The following table summarises calculated density and mean nearest-neighbour distance for 12 crystals that contain oxygen, obtained with PBE+D3 in CP2K.

```
crystal         structure  density (g/cm³)  mean nearest-neighbour distance (Å)
CaMgC2O6              R-3              2.8                                 1.49
K2Al2Sb2O7          P-3m1              3.5                                 1.98
KInSeO               Pmm2              3.9                                 2.39
Ca5Te4O            I4/mmm              4.2                                 2.80
Na4Te6CO            P-62m              4.2                                 2.50
BaSrAs4O12           P2/m              4.8                                 1.96
Ba3Zn3AsPTeO14         P3              5.0                                 1.90
MgZn5O6                Cm              5.0                                 1.99
Ca4SnPbO8            P2/m              5.3                                 2.22
TeO2             P4_32_12              5.8                                 1.99
Cd2CuSnO4            P4mm              6.6                                 2.14
Ag2SiPbO4            Pmmm              8.3                                 2.15
```

The density and the mean nearest-neighbour distance do not appear to be related in any consistent way for these crystals. The two ends of the range in mean nearest-neighbour distance are marked by Ca5Te4O, with 2.80 Å, and by CaMgC2O6, with 1.49 Å.